### Point defects in crystals that contain silicon: change in volume per atom, substitution energy and distance to the site's neighbours

The table lists the change in volume per atom, substitution energy and distance to the site's neighbours of 9 point defects in crystals that contain silicon, all calculated with PET-OMat-S in UPET 0.3.1.

| crystal | crystal structure | defect | change in volume (%) | substitution energy (eV) | mean distance to neighbours (Å) |
|---|---|---|---|---|---|
| Si2Ge2SnC | P3m1 | Ga-doped, cell of 24 atoms | −1.9 | −0.107 | 2.22 |
| Si7Ge3 | R3m | P-doped, cell of 30 atoms | −1.1 | 0.093 | 2.35 |
| CaSi | Cmcm | Y-doped, cell of 32 atoms | −0.8 | −0.350 | 3.45 |
| Si7Ge | R3 | As-doped, cell of 32 atoms | 0.1 | −0.033 | 2.47 |
| TiSi2 | Fddd | Nb-doped, cell of 36 atoms | 0.4 | 0.000 | 2.71 |
| SiGe | Cm | Mn-doped, cell of 30 atoms | 0.4 | 1.754 | 2.43 |
| NiSi2 | fluorite | Ag-doped, cell of 24 atoms | 1.3 | 0.676 | 2.50 |
| Ti2SiGe | Pmmm | In-doped, cell of 32 atoms | 1.8 | 1.141 | 2.90 |
| WSi2 | I4/mmm | Ca-doped, cell of 27 atoms | 3.2 | 3.531 | 2.74 |

Of all entries, Ca-doped WSi2 has the highest substitution energy, 3.531 eV, and Y-doped CaSi the lowest, −0.350 eV. In most pairs of crystals, the one with the larger change in volume per atom also has the higher substitution energy. Compare As-doped Si7Ge and P-doped Si7Ge3: the change in volume per atom is 0.1 % for As-doped Si7Ge and −1.1 % for P-doped Si7Ge3, while the substitution energy is −0.033 eV and 0.093 eV. Against the tendency, the substitution energy of As-doped Si7Ge is lower. Energies below refer to neutral defects, with atoms added or removed by exchange with the pure elements.